**Calculated lattice parameter a and density of crystals with the half-Heusler structure that contain gallium**

GPAW calculations with PBEsol gave the lattice parameter a and density of the 9 crystals with the half-Heusler structure that contain gallium in the table.

```
crystal   a (Å)  density (g/cm³)
GaInPt   6.1638            10.77
LiGaSi   5.8836             3.42
AlGaCo   5.6135             5.84
GaCuPt   5.7138            11.69
GaNiAs   5.6737             7.39
GaCuC    5.1046             7.25
AlGaAu   6.0317             8.89
MgScGa   6.4093             3.51
AlGaCu   5.7323             5.65
```

No pattern connecting lattice parameter a and density emerges from this table. With almost equal lattice parameters a, 5.7138 Å for GaCuPt and 5.6737 Å for GaNiAs, the two crystals still differ clearly in density: 11.69 g/cm³ against 7.39 g/cm³.